Below are lattice parameter a and density of states near the Fermi level of 6 crystals of the Cu3Au type. We calculated them with GPAW 26.7.0 at the rSCAN level. Mean atomic masses were not calculated. They were taken from the formulas.

```
crystal  a (Å)  DOS within 0.2 eV of the Fermi level (states/eV per atom)  mean atomic mass (u)
VZn3     3.776                                                      0.461                    62
VPd3     3.881                                                      0.818                    93
LuGa3    4.160                                                      0.358                    96
ScIn3    4.484                                                      0.488                    97
YIn3     4.606                                                      0.450                   108
LaIn3    4.759                                                      0.501                   121
```

Every crystal holds the same rank in lattice parameter a as in mean atomic mass. One element moves down its group in ScIn3 4.484 Å, YIn3 4.606 Å, LaIn3 4.759 Å. Each step raises the lattice parameter a. 3 crystals in the table contain indium. Their mean lattice parameter a is 4.616 Å, compared with 3.939 Å for the remaining ones.